# Crystals that contain arsenic: minimum direct gap, formation energy and mean nearest-neighbour distance

The table below holds calculated values of minimum direct gap, formation energy and mean nearest-neighbour distance for 9 crystals that contain arsenic. All of them come from PBEsol runs in ABINIT.

<table>
<tr><th>crystal</th><th>minimum direct gap (eV)</th><th>formation energy (eV/atom)</th><th>mean nearest-neighbour distance (Å)</th></tr>
<tr><td>Li3AsO4 (Pmn2_1)</td><td>4.5</td><td>-1.970</td><td>1.79</td></tr>
<tr><td>Al3AsPN (Imm2)</td><td>0.4</td><td>-0.581</td><td>2.18</td></tr>
<tr><td>Al2GaAsP2 (I-4m2)</td><td>1.6</td><td>-0.466</td><td>2.38</td></tr>
<tr><td>AlGa3As2P2 (R3m)</td><td>1.1</td><td>-0.383</td><td>2.39</td></tr>
<tr><td>Ga4AsP3 (R3m)</td><td>1.2</td><td>-0.376</td><td>2.37</td></tr>
<tr><td>Ga4SbAs3 (I-42m)</td><td>0.2</td><td>-0.252</td><td>2.48</td></tr>
<tr><td>AlGa2Sb2As (P3m1)</td><td>0.2</td><td>-0.189</td><td>2.55</td></tr>
<tr><td>Ga4Sb2AsP (Cm)</td><td>0.2</td><td>-0.186</td><td>2.46</td></tr>
<tr><td>ZnBeSn2As4 (I-4)</td><td>0.4</td><td>-0.151</td><td>2.37</td></tr>
</table>

In most pairs of crystals, the one with the larger minimum direct gap has the smaller mean nearest-neighbour distance. Al2GaAsP2 and Al3AsPN go against this tendency: Al2GaAsP2 has the larger minimum direct gap (1.6 eV against 0.4 eV), yet its mean nearest-neighbour distance is larger (2.38 Å against 2.18 Å). The mean nearest-neighbour distance peaks at 2.55 Å for AlGa2Sb2As and bottoms out at 1.79 Å for Li3AsO4.

The calculations do not establish that all of these crystals can be made. Some of them are purely theoretical.